Computed values: shear modulus, Poisson's ratio and elastic constant C11 of crystals that contain arsenic

Each row is one of 15 crystals that contain arsenic. The shear modulus, Poisson's ratio and elastic constant C11 come from calculations with PET-MAD-S 1.6. The program was UPET.

| crystal | structure | shear modulus (GPa) | Poisson's ratio | C11 (GPa) |
|---|---|---|---|---|
| Mg2Cu2AsP | P-6m2 | 17.7 | 0.398 | 166.0 |
| In5Sb3As2 | R3m | 21.3 | 0.305 | 80.0 |
| GaInAsP | P3m1 | 34.0 | 0.276 | 109.0 |
| Al2InBAs4 | P3m1 | 39.5 | 0.272 | 121.2 |
| Al3SbAs2 | I-4m2 | 35.0 | 0.260 | 112.5 |
| AlAs | rock salt | 50.4 | 0.256 | 172.8 |
| Al7As6P | R3 | 40.8 | 0.255 | 132.0 |
| Al5As2P3 | I-4m2 | 44.3 | 0.250 | 141.4 |
| Ga7Sb6As | R3m | 30.8 | 0.249 | 97.0 |
| AlGa2SbAs2 | I-4m2 | 37.6 | 0.247 | 118.5 |
| Sr2Ag2SbAs | P-6m2 | 30.4 | 0.237 | 111.8 |
| Ga3SbAs2 | I-4m2 | 37.2 | 0.236 | 114.0 |
| LuMgCuAs2 | P3m1 | 44.5 | 0.226 | 149.7 |
| BeGeAs2 | P3m1 | 47.1 | 0.217 | 140.2 |
| B3SbAsP | P3m1 | 109.3 | 0.180 | 289.5 |

Compare the shear modulus with the elastic constant C11. In most cases the crystal whose shear modulus is higher also has the higher elastic constant C11. AlGa2SbAs2 is an exception. Its shear modulus is higher than that of Mg2Cu2AsP (37.6 GPa against 17.7 GPa). Yet its elastic constant C11 is lower: 118.5 GPa against 166.0 GPa. The shear modulus ranges from 17.7 GPa for Mg2Cu2AsP to 109.3 GPa for B3SbAsP.